### Point defects in crystals that contain antimony: maximum shift of a host atom, outward shift of the neighbours and defect formation energy

The table lists the maximum shift of a host atom, outward shift of the neighbours and defect formation energy of 9 point defects in crystals that contain antimony, all calculated with PBE+D3(BJ) in Quantum ESPRESSO 7.5.

| crystal | crystal structure | defect | max. shift of a host atom (Å) | mean outward shift of neighbours (Å) | defect formation energy (eV) |
|---|---|---|---|---|---|
| SbOF | Pnma | F vacancy, cell of 23 atoms | 0.37 | −0.37 | 4.4 |
| Bi3SbTe6 | R3m | Te vacancy (site 4 of 6), cell of 29 atoms | 0.24 | −0.22 | 1.6 |
| BiSbTe3 | R-3m | Te vacancy (next to 6 Sb), cell of 29 atoms | 0.13 | −0.12 | 2.0 |
| Bi5SbTe5Se | P3m1 | Bi vacancy (site 1 of 5), cell of 35 atoms | 0.21 | −0.09 | 1.7 |
| BiSbTe2Se | R3m | Sb-on-Se antisite, cell of 35 atoms | 0.08 | −0.01 | 0.9 |
| Sb2Se3 | R-3m | Sb-on-Se antisite (6-fold site), cell of 35 atoms | 0.13 | 0.02 | 2.0 |
| AlCuSb2Te5 | P3m1 | Al-on-Cu antisite, cell of 36 atoms | 0.26 | 0.04 | −0.5 |
| In2BiSb | P4mm | Bi-on-In antisite, cell of 32 atoms | 0.10 | 0.05 | 0.4 |
| LiSbBr4 | R-3m | Br vacancy (next to 3 Li), cell of 23 atoms | 2.40 | 0.36 | −2.2 |

We find no clear link between the defect formation energy and the maximum shift of a host atom for this set of crystals. The Br vacancy in LiSbBr4 reaches the largest maximum shift of a host atom in the table (2.40 Å), while the Sb-on-Se antisite in BiSbTe2Se has the smallest (0.08 Å). The mean maximum shift of a host atom is 0.15 Å for the 5 crystals that contain bismuth and 0.79 Å for the remaining ones.

The defects are neutral, and their energies are for atoms exchanged with the pure elements.